## Calculated net spin moment per atom, Fermi velocity and basal-plane product of resistivity and mean free path of crystals that contain manganese

Using VASP with PBE, we calculated the net spin moment per atom, Fermi velocity and basal-plane product of resistivity and mean free path of 12 crystals that contain manganese. The results are tabulated here.

| crystal | net moment per atom (μB) | mean Fermi velocity (×10⁵ m/s) | basal-plane product of resistivity and mean free path (×10⁻¹⁶ Ω m²) |
|---|---|---|---|
| MnCoNiPt (P4mm) | 1.265 | 1.94 | 6.79 |
| MnCo3 (P-6m2) | 0.922 | 2.64 | 4.88 |
| Mn2PdPt (P4mm) | 1.557 | 2.48 | 8.75 |
| MnAu2 (I4/mmm) | 1.354 | 7.88 | 11.37 |
| MnGa (P4/mmm) | 1.248 | 5.08 | 11.41 |
| Mn2CoPd (P-6m2) | 2.309 | 3.70 | 10.47 |
| Mn2CoNi (P4/mmm) | 2.213 | 2.66 | 9.78 |
| MnAl (P4/mmm) | 1.174 | 4.63 | 11.20 |
| MnFe2Ni (P4mm) | 0.846 | 2.68 | 4.82 |
| MnFe2Ni (P3m1) | 0.555 | 2.52 | 5.24 |
| MnPd (NiAs type) | 2.134 | 4.84 | 9.96 |
| MnCo2Ni (P4mm) | 0.987 | 2.06 | 6.18 |

The data show a tendency for Fermi velocity to be higher where basal-plane product of resistivity and mean free path is larger. Compared with MnFe2Ni (P4mm), MnCoNiPt has a larger basal-plane product of resistivity and mean free path (6.79 ×10⁻¹⁶ Ω m² versus 4.82 ×10⁻¹⁶ Ω m²) and yet a lower Fermi velocity (1.94 ×10⁵ m/s versus 2.68 ×10⁵ m/s).